The table below lists the lattice parameter b, density and effective hole mass of 6 crystals of space group P2/m that contain antimony, calculated with PBEsol in the unnamed plane-wave code.

| crystal | b (Å) | density (g/cm³) | hole mass (mₑ) |
|---|---|---|---|
| TaSbO5 | 3.81 | 6.7 | 1.509 |
| Li2YSbTe4 | 4.28 | 5.5 | 0.205 |
| Li2YSbTe2Se2 | 4.16 | 5.3 | 0.240 |
| Li2YSbSe4 | 4.01 | 5.0 | 0.265 |
| BaSrMg4Sb4 | 4.73 | 4.4 | 0.225 |
| SrCaMg4Sb4 | 4.67 | 4.1 | 0.208 |

A larger effective hole mass mostly goes together with a smaller lattice parameter b in this table. Not every pair follows the trend, however. BaSrMg4Sb4 has a larger effective hole mass than Li2YSbTe4, with 0.225 mₑ compared with 0.205 mₑ, but its lattice parameter b of 4.73 Å is larger than the 4.28 Å of Li2YSbTe4. The effective hole mass ranges from 0.205 mₑ for Li2YSbTe4 to 1.509 mₑ for TaSbO5.